The table below lists formation energy and mean nearest-neighbour distance for 16 crystals of space group C2/m, calculated with PBE in VASP. The mean atomic masses were worked out from the formulas alone.

```
crystal	formation energy (eV/atom)	mean nearest-neighbour distance (Å)	mean atomic mass (u)
GeSnBi4Te8	-0.0445	3.0714	146
CaHfAu8Sb4	-0.1825	2.7895	163
Ni3Sn4	-0.2266	2.6119	93
YGa5N6	-0.2352	2.0768	43
TiNb2Al8	-0.3419	2.7273	41
TaNbAl6	-0.3765	2.7235	54
PtMoPb2Cl12	-0.8690	2.4267	71
Nb2V4N3	-0.9309	2.0320	48
YScBN3	-1.2022	1.8077	31
Na2IrO3	-1.2065	2.1416	48
HfTi6N7	-1.7313	2.1127	40
HfNbIr2O8	-1.9154	2.0204	65
NbCuO3	-1.9662	1.8846	41
NaZr2BiO6	-2.5226	2.0716	51
Ba4TaGaO8	-2.6807	2.2301	66
ZrTiO4	-3.2464	1.9812	34
```

In most pairs of crystals, the one with the higher formation energy also has the larger mean nearest-neighbour distance. Compare YScBN3 and Ba4TaGaO8: formation energy -1.2022 eV/atom and -2.6807 eV/atom, mean nearest-neighbour distance 1.8077 Å and 2.2301 Å. Here the crystal with the higher formation energy has the smaller mean nearest-neighbour distance, against the trend. The same kind of departure appears for YGa5N6 and PtMoPb2Cl12. Here YGa5N6 reaches a higher formation energy, -0.2352 eV/atom as opposed to -0.8690 eV/atom, and still its mean nearest-neighbour distance is smaller, at 2.0768 Å compared with 2.4267 Å for PtMoPb2Cl12. The 6 crystals that contain oxygen have a mean formation energy of -2.2563 eV/atom, the others one of -0.6141 eV/atom.